Point defects in crystals that contain oxygen: calculated substitution energy and change in volume per atom

Listed are 9 point defects in crystals that contain oxygen with their substitution energy and change in volume per atom, as calculated by SevenNet-0 in SevenNet.

| crystal | crystal structure | defect | substitution energy (eV) | change in volume (%) |
|---|---|---|---|---|
| Zn2SiSnO6 | R3 | Al-doped, cell of 40 atoms | -2.796 | -1.55 |
| TaAlO4 | Cmmm | Si-doped, cell of 24 atoms | 1.397 | -2.42 |
| Ba2ZrTiO6 | P4mm | Cl-doped, cell of 40 atoms | 3.171 | 4.61 |
| Al2CuAgO4 | P-6m2 | N-doped, cell of 32 atoms | 4.366 | 0.35 |
| NbAlO4 | Cmmm | F-doped, cell of 24 atoms | -0.614 | 0.89 |
| ZrO2 | P4_2/nmc | H-doped, cell of 24 atoms | 4.685 | -1.21 |
| GeSnO4 | P2/c | Al-doped, cell of 24 atoms | -2.144 | 0.18 |
| HfO2 | Pca2_1 | F-doped, cell of 24 atoms | 1.357 | 1.58 |
| MgO | rock salt | Hf-doped, cell of 54 atoms | 3.354 | 2.96 |

No clear relation between the substitution energy and the change in volume per atom is found in this table. The change in volume per atom is largest for Cl-doped Ba2ZrTiO6, with 4.61 %, and smallest for Si-doped TaAlO4, with -2.42 %. The defects are neutral, and their energies are given for atoms exchanged with the pure elements.